The data cover 14 single layers. Their density of states near the Fermi level and mean nearest-neighbour distance were computed in CP2K 2026.2 at the PBEsol level.

```
crystal	DOS within 0.2 eV of the Fermi level (states/eV per atom)	mean nearest-neighbour distance (Å)
WSnSe4	0.28	2.58
Ga2PbTe4	0.27	2.89
MoTeO6	0.21	1.85
PtMoSe4	0.76	2.54
WTeO6	0.24	1.86
FeRuTeC	0.72	2.18
NbMoTe4	0.71	2.76
TaNb2S6	0.48	2.45
WS2	0.41	2.40
NbWTe4	0.37	2.79
TaWTe4	0.66	2.75
NbSnTe4	0.34	2.83
VIN	0.84	2.24
HfSnSeS3	0.14	2.57
```

The mean nearest-neighbour distance and the density of states near the Fermi level show no clear relation in this table. WSnSe4 and PtMoSe4 agree closely in mean nearest-neighbour distance, with 2.58 Å and 2.54 Å. They differ clearly in density of states near the Fermi level, with 0.28 states/eV per atom and 0.76 states/eV per atom. The largest mean nearest-neighbour distance in the table belongs to Ga2PbTe4, at 2.89 Å. The smallest belongs to MoTeO6, at 1.85 Å.